## Results for crystals of space group P4/nmm: maximum zone-centre phonon frequency without LO shift, density of states near the Fermi level and mean nearest-neighbour distance

The maximum zone-centre phonon frequency without LO shift, density of states near the Fermi level and mean nearest-neighbour distance of 13 crystals of space group P4/nmm were computed at the r2SCAN level with VASP. The table below collects the results. The column for mean atomic mass was derived from the chemical formula, not calculated.

| crystal | max. phonon at Γ, no LO shift (cm⁻¹) | DOS within 0.2 eV of the Fermi level (states/eV per atom) | mean atomic mass (u) | mean nearest-neighbour distance (Å) |
|---|---|---|---|---|
| ZrAg | 211.78 | 0.5 | 99.55 | 2.908 |
| ScAg | 209.20 | 1.3 | 76.41 | 2.902 |
| HfAg | 164.38 | 0.5 | 143.18 | 2.877 |
| TiGa | 230.14 | 0.9 | 58.80 | 2.820 |
| TaAg | 161.38 | 0.8 | 144.41 | 2.793 |
| NbSiBi | 365.76 | 0.3 | 109.99 | 2.744 |
| SiSnSe | 218.64 | 0.3 | 75.26 | 2.733 |
| Mg2Ge | 316.59 | 0.2 | 40.41 | 2.697 |
| LaRuSi | 351.91 | 0.7 | 89.36 | 2.649 |
| TaSiAs | 417.89 | 0.2 | 94.65 | 2.609 |
| MoSiAs | 441.97 | 0.5 | 66.32 | 2.562 |
| NbSiP | 457.44 | 0.2 | 50.66 | 2.551 |
| TaMoN | 590.75 | 0.3 | 96.97 | 2.198 |

As a tendency, the mean nearest-neighbour distance was smaller for crystals with a higher maximum zone-centre phonon frequency without LO shift. One exception was ZrAg: its maximum zone-centre phonon frequency without LO shift was higher than that of TaAg (211.78 cm⁻¹ against 161.38 cm⁻¹), yet its mean nearest-neighbour distance was larger (2.908 Å against 2.793 Å). NbSiBi and Mg2Ge formed a further exception: NbSiBi had the higher maximum zone-centre phonon frequency without LO shift of the two (365.76 cm⁻¹ against 316.59 cm⁻¹), yet its mean nearest-neighbour distance of 2.744 Å was larger than the 2.697 Å of Mg2Ge. The highest maximum zone-centre phonon frequency without LO shift was found for TaMoN, at 590.75 cm⁻¹. The lowest maximum zone-centre phonon frequency without LO shift belonged to TaAg, at 161.38 cm⁻¹. The mean maximum zone-centre phonon frequency without LO shift was 186.69 cm⁻¹ for the 4 crystals that contain silver, and 376.79 cm⁻¹ for the rest.